Computed work function and density of states near the Fermi level for a set of films that contain aluminium

The table below collects the calculated work function and density of states near the Fermi level of 8 films that contain aluminium, obtained with r2SCAN in VASP. All structures had first been relaxed with PBEsol.

```
crystal	crystal structure	film	work function (eV)	DOS within 0.2 eV of the Fermi level (states/eV per atom)
LiAl(110)	Fd-3m	4.5 Å	3.7	0.31
Al3Ni(010)	Pnma	11.0 Å	3.9	0.31
Al5Ni2(100)	C2/m	13.3 Å	4.0	0.37
Al4CuPt(101)	P4/mmm	10.1 Å	4.1	0.38
AlCu4(10-11)	R-3m	6.8 Å	4.3	0.31
ScAl3(111)	Cu3Au type	11.8 Å	4.4	0.43
Al2Ru(10-10)	CdI2 type	4.9 Å	4.5	0.56
AlMo3(010)	Immm	4.4 Å	4.8	1.04
```

As a rule, the work function tends to be larger where the density of states near the Fermi level is higher. For Al5Ni2(100), the density of states near the Fermi level of 0.37 states/eV per atom exceeds the 0.31 states/eV per atom of AlCu4(10-11), yet its work function is smaller, 4.0 eV against 4.3 eV, contrary to the trend.